# Crystals of space group Cm that contain sulfur, mean nearest-neighbour distance, formation energy and density

Below are mean nearest-neighbour distance, formation energy and density of 7 crystals of space group Cm that contain sulfur, calculated with SevenNet-0 using SevenNet 0.13.0.

```
crystal,mean nearest-neighbour distance (Å),formation energy (eV/atom),density (g/cm³)
CuAg2SeC3S2N3,1.545,0.178,3.13
Au2HgSiTe3S,2.474,-0.170,7.38
Sn4Te3SeS4,2.695,-0.271,5.19
In2Se2S,2.569,-0.527,4.59
Ga2Se2S,2.377,-0.607,4.40
Cd3Se2S,2.620,-0.631,5.09
Al2Se2S,2.342,-0.923,3.29
```

Sn4Te3SeS4 has the largest mean nearest-neighbour distance (2.695 Å), CuAg2SeC3S2N3 the smallest (1.545 Å). Crystals with a larger mean nearest-neighbour distance mostly have a higher density too.

Compare Cd3Se2S and Au2HgSiTe3S: the mean nearest-neighbour distance of Cd3Se2S is larger (2.620 Å against 2.474 Å), while its density is lower (5.09 g/cm³ against 7.38 g/cm³). Al2Se2S 2.342 Å, Ga2Se2S 2.377 Å, In2Se2S 2.569 Å: the mean nearest-neighbour distance increases at each step down the group.